Below are 12 crystals that contain sulfur with their band gap, mean nearest-neighbour distance and formation energy, calculated with r2SCAN using VASP 6.6.1.

| crystal | band gap (eV) | mean nearest-neighbour distance (Å) | formation energy (eV/atom) |
|---|---|---|---|
| MoSn3S8 (R-3m) | 0.00 | 2.499 | -0.46 |
| PtS (rock salt) | 0.00 | 2.510 | -0.05 |
| Ge3SeS2 (P-3m1) | 0.00 | 2.722 | -0.14 |
| ZrSiS4 (R-3m) | 0.00 | 2.450 | -0.60 |
| Ge4SnTe2S3 (I4mm) | 0.00 | 2.621 | -0.06 |
| GaCuSeS (P-4) | 0.92 | 2.335 | -0.64 |
| Ga2HgS4 (Aem2) | 1.44 | 2.303 | -0.65 |
| TiP2S6 (Fdd2) | 1.67 | 2.062 | -0.73 |
| AlGaTeSeS (Cc) | 2.27 | 2.376 | -0.80 |
| Zn3SeS2 (R3) | 2.36 | 2.351 | -0.93 |
| Li2ZnSnS4 (I-4) | 2.73 | 2.370 | -1.07 |
| RbLiS (P4/nmm) | 3.47 | 2.801 | -1.41 |

The range of formation energy runs from -1.41 eV/atom for RbLiS up to -0.05 eV/atom for PtS. Crystals with a larger band gap tend to have a lower formation energy.